**Elastic constant C13 and bulk modulus of crystals that contain antimony, calculated values**

Here are the elastic constant C13 and bulk modulus of 17 crystals that contain antimony. None of these values is taken from experiment: each comes from my own r2SCAN calculation in GPAW 26.7.0.

```
crystal,C13 (GPa),bulk modulus (GPa)
Ga3SbP2 (I-4m2),52.78,75
AlIn2Sb3 (P3m1),25.66,48
CdSnSb2 (I-42d),33.85,43
GaAlSb2 (R3m),26.97,55
Ga2InSb2P (I-4m2),42.68,58
KSnSb (P6_3mc),14.17,24
LiSb (P4/mmm),12.23,43
Na3Sb (P6_3/mmc),4.24,21
NaSnSb (P6_3mc),16.05,26
Ga3SbP2 (P3m1),35.27,74
AlGaInSb3 (P3m1),26.37,51
Ga3SbAs2 (P3m1),30.44,65
Al2SbAs (P3m1),30.16,64
Al4Bi2SbAs (P-42m),39.18,54
AlGa2SbAs2 (P3m1),31.83,67
Ga2InSb3 (P3m1),25.77,49
AlSb (wurtzite),25.58,56
```

Crystals with a higher bulk modulus mostly have a higher elastic constant C13 as well. I note an exception in AlSb and CdSnSb2: AlSb has the higher bulk modulus (56 GPa, against 43 GPa for CdSnSb2), while its elastic constant C13 of 25.58 GPa is lower than the 33.85 GPa of CdSnSb2. Averaged over the 3 crystals that contain tin, the bulk modulus is 31 GPa. The remaining crystals average 56 GPa. In this table Ga3SbP2 (I-4m2) has the highest bulk modulus, 75 GPa, and Na3Sb the lowest, 21 GPa.